## Computed values: electron affinity, minimum direct gap and ionisation energy of films that contain aluminium

In this example, VASP and HSE03 were used to calculate the electron affinity, minimum direct gap and ionisation energy for 21 films that contain aluminium, and the results are collected in the table below. Before these calculations, the crystal structures had been relaxed with PBEsol.

| crystal | crystal structure | film | electron affinity (eV) | minimum direct gap (eV) | ionisation energy (eV) |
|---|---|---|---|---|---|
| Y2ScAlO6(11-20) | P-6m2 | 7.0 Å | 1.612 | 4.34 | 5.9 |
| AlIn2Sb2As(11-20) | P3m1 | 4.4 Å | 3.498 | 1.95 | 5.3 |
| Al5As3P2(010) | Cm | 4.0 Å | 3.565 | 2.75 | 6.1 |
| AlAs(10-10) | wurtzite | 6.9 Å | 3.670 | 2.23 | 5.7 |
| Al4InP5(11-20) | R3m | 7.8 Å | 4.129 | 2.11 | 6.0 |
| AlInP2(11-20) | R3m | 10.0 Å | 4.247 | 1.94 | 5.8 |
| Al3B5As2N10(11-20) | – | 7 Å, As at the surface | 3.190 | 3.09 | 6.3 |
| ScAlN2(010) | C2/m | 7.6 Å | 2.697 | 1.69 | 4.2 |
| AlBN2(11-20) | – | 7 Å, Al at the surface | 2.471 | 3.22 | 5.5 |
| Al2GaP2N(11-20) | P3m1 | 7.3 Å | 3.894 | 2.09 | 6.0 |
| AlH3(010) | Pnnm | 11.0 Å | 3.106 | 3.79 | 6.8 |
| AlGaCu2O4(10-10) | P-3m1 | 12.6 Å | 3.546 | 2.72 | 5.7 |
| LiAlS2(11-20) | P3m1 | 5.6 Å | 3.176 | 3.80 | 6.9 |
| AlGaInP3(11-20) | P3m1 | 5.9 Å | 4.789 | 1.15 | 5.8 |
| Al4Sb3As(010) | Cm | 4.3 Å | 3.635 | 2.12 | 5.6 |
| ScAlInN3(11-20) | P3m1 | 9.4 Å | 3.565 | 1.08 | 4.6 |
| AlGa3Sb4(010) | Cm | 10.8 Å | 3.986 | 1.05 | 4.9 |
| Al6SbAs2P3(100) | C2 | 12.0 Å | 4.303 | 1.33 | 5.6 |
| SrCaAl4Si4(11-20) | – | 8 Å, Ca at the surface | 3.337 | 1.24 | 4.2 |
| Al2GaSb2As(100) | Imm2 | 8.5 Å | 3.949 | 1.51 | 5.3 |
| Al3B5Sb2N10(11-20) | – | 7 Å, Sb at the surface | 2.601 | 2.98 | 5.6 |

Among these crystals, Y2ScAlO6(11-20) has the largest minimum direct gap (4.34 eV). The smallest value, 1.05 eV, is found for AlGa3Sb4(010). One trend stands out: when the electron affinity is larger, the minimum direct gap is in most cases smaller. Not every pair follows it. Compare Al5As3P2(010) and ScAlN2(010): the electron affinity of Al5As3P2(010) is 3.565 eV, that of ScAlN2(010) is 2.697 eV, but for the minimum direct gap we find 2.75 eV for Al5As3P2(010) and 1.69 eV for ScAlN2(010), so the minimum direct gap of Al5As3P2(010) is larger. Likewise, comparing Al4InP5(11-20) and SrCaAl4Si4(11-20) shows that the tendency does not always hold. The electron affinity is larger for Al4InP5(11-20) (4.129 eV) than for SrCaAl4Si4(11-20) (3.337 eV), but the minimum direct gap is larger for Al4InP5(11-20) (2.11 eV) than for SrCaAl4Si4(11-20) (1.24 eV). Look at AlGaCu2O4(10-10) next to ScAlInN3(11-20). Both have about the same electron affinity (3.546 eV against 3.565 eV), but the minimum direct gap is 2.72 eV for AlGaCu2O4(10-10) and 1.08 eV for ScAlInN3(11-20).